## Crystals of three elements compared by effective hole mass and minimum direct gap

For 9 crystals of three elements we calculated the effective hole mass and minimum direct gap with LDA, using FLEUR MaX-R8.1. The results are collected in the table below. The structures used here were first relaxed with PBE+D3(BJ). The tabulated values were then calculated on those fixed structures.

\begin{tabular}{lrrr}
\hline
crystal & structure & hole mass (mₑ) & minimum direct gap (eV) \\
\hline
ZrPI & P3m1 & 0.9 & 1.60 \\
HgPbI4 & R-3m & 0.8 & 1.44 \\
SrIF & P4/nmm & 0.8 & 4.06 \\
CdPbI4 & R-3m & 0.9 & 1.98 \\
Sc2Te2Se & R3m & 0.2 & 0.96 \\
ZnSiN2 & R3m & 0.6 & 0.80 \\
Hf3PtS8 & P2/m & 0.6 & 0.92 \\
TaBiC2 & R3m & 0.7 & 1.16 \\
SnPbI4 & P2/m & 0.7 & 1.73 \\
\hline
\end{tabular}

In most rows, a larger minimum direct gap is paired with a larger effective hole mass. Treat this as a tendency, not a rule. When SrIF and ZrPI are compared, the tendency is reversed: SrIF has the larger minimum direct gap, 4.06 eV against 1.60 eV, yet its effective hole mass is smaller, 0.8 mₑ against 0.9 mₑ. A second exception is SnPbI4, which has a larger minimum direct gap than HgPbI4 (1.73 eV against 1.44 eV), yet its effective hole mass is smaller than that of HgPbI4 (0.7 mₑ against 0.8 mₑ).